Crystals of space group Pmm2: calculated bulk modulus and maximum zone-centre phonon frequency without LO shift

Using UPET 0.3.1 at the PET-OMat-S level, I obtained the bulk modulus and maximum zone-centre phonon frequency without LO shift for 16 crystals of space group Pmm2, as tabulated below. Note on the mass column: these values follow from the formulas and were not computed.

```
crystal     bulk modulus (GPa)  mean atomic mass (u)  max. phonon at Γ, no LO shift (cm⁻¹)
NiPd2Pt                    185                116.65                                 215.1
Ag5PdSn2                    80                110.40                                 149.8
MnCoNi3Pt3                 173                109.40                                 245.5
Cr3Ga2W3                   203                105.87                                 270.6
ZnNiCuPt                   164                 95.67                                 225.6
Ta3VP4                     190                 89.71                                 415.3
TaCo2Ni                    188                 89.38                                 256.8
Nb2V3Mo3                   200                 78.31                                 288.0
FeNi6Pt                    190                 75.39                                 268.7
CaMgAsI                     23                 66.55                                 322.1
AlNi2Sb                    118                 66.53                                 312.4
Co2NiCu                    189                 60.03                                 283.7
Fe3Co4Ni5                  178                 58.06                                 276.3
TiV2WN4                    331                 48.70                                 700.1
Na4Cr4As3P                  42                 46.31                                 348.0
Si5Ge2SnC4                 130                 37.70                                 700.8
```

The maximum zone-centre phonon frequency without LO shift ranges from 149.8 cm⁻¹ for Ag5PdSn2 to 700.8 cm⁻¹ for Si5Ge2SnC4. I observe a tendency for the maximum zone-centre phonon frequency without LO shift to decrease as the mean atomic mass increases, with some exceptions.

An exception is found for Ta3VP4 and Fe3Co4Ni5: the mean atomic mass of Ta3VP4 is higher (89.71 u against 58.06 u), yet its maximum zone-centre phonon frequency without LO shift is higher (415.3 cm⁻¹ against 276.3 cm⁻¹). I find a mean maximum zone-centre phonon frequency without LO shift of 467.8 cm⁻¹ for the 3 crystals that contain vanadium, and of 298.1 cm⁻¹ for all others.